Consider the following 6 crystals that contain zirconium. Their net spin moment per atom and density of states near the Fermi level were calculated using VASP at the AM05 level, and the results are given in the table. Before these calculations were made, each structure was relaxed using PBE. We should add that the mean atomic mass comes from the formula of each crystal rather than from the calculations.

| crystal | net moment per atom (μB) | mean atomic mass (u) | DOS within 0.2 eV of the Fermi level (states/eV per atom) |
|---|---|---|---|
| ZrMn2 (cubic Laves) | 0.5 | 67 | 1.1 |
| ZrHfCrN3 (I4mm) | 0.4 | 61 | 0.3 |
| ZrTiCrN3 (I4mm) | 0.4 | 39 | 0.4 |
| ZrNbCrN3 (I4mm) | 0.4 | 46 | 0.4 |
| ZrTi3CrN5 (I4mm) | 0.2 | 36 | 0.4 |
| ZrTi3VN5 (I4mm) | 0.0 | 36 | 0.5 |

The largest net spin moment per atom in the table belongs to ZrMn2, at 0.5 μB, and the smallest to ZrTi3VN5, at 0.0 μB. As a general tendency, where the net spin moment per atom is larger, the mean atomic mass is higher too.